Below are 8 crystals that contain nitrogen. For each one, GPAW calculations at the rSCAN level give the density, volume per atom and band gap shown.

| crystal | structure | density (g/cm³) | volume per atom (Å³) | band gap (eV) |
|---|---|---|---|---|
| Ta3Nb3C2N4 | P-3m1 | 11.5 | 10.8 | 0.00 |
| WN | wurtzite | 14.1 | 11.7 | 0.00 |
| In3P2N | P3m1 | 5.3 | 22.1 | 0.00 |
| Ti2WMoCN | Imm2 | 8.9 | 12.5 | 0.00 |
| Hf2SiN4 | spinel | 9.1 | 11.5 | 0.00 |
| GaBPN | P3m1 | 4.4 | 11.9 | 0.73 |
| LiZnN | half-Heusler | 5.0 | 9.6 | 1.07 |
| InAlN2 | P3m1 | 5.5 | 12.9 | 1.41 |

The volume per atom and the density show no clear relation in this table. Mean atomic mass divided by volume per atom gives the density. If the mass is in u and the volume in Å³, the factor 1.6605 turns the quotient into g/cm³. WN and Hf2SiN4 have nearly the same volume per atom (11.7 Å³ and 11.5 Å³) but clearly different densities: 14.1 g/cm³ and 9.1 g/cm³.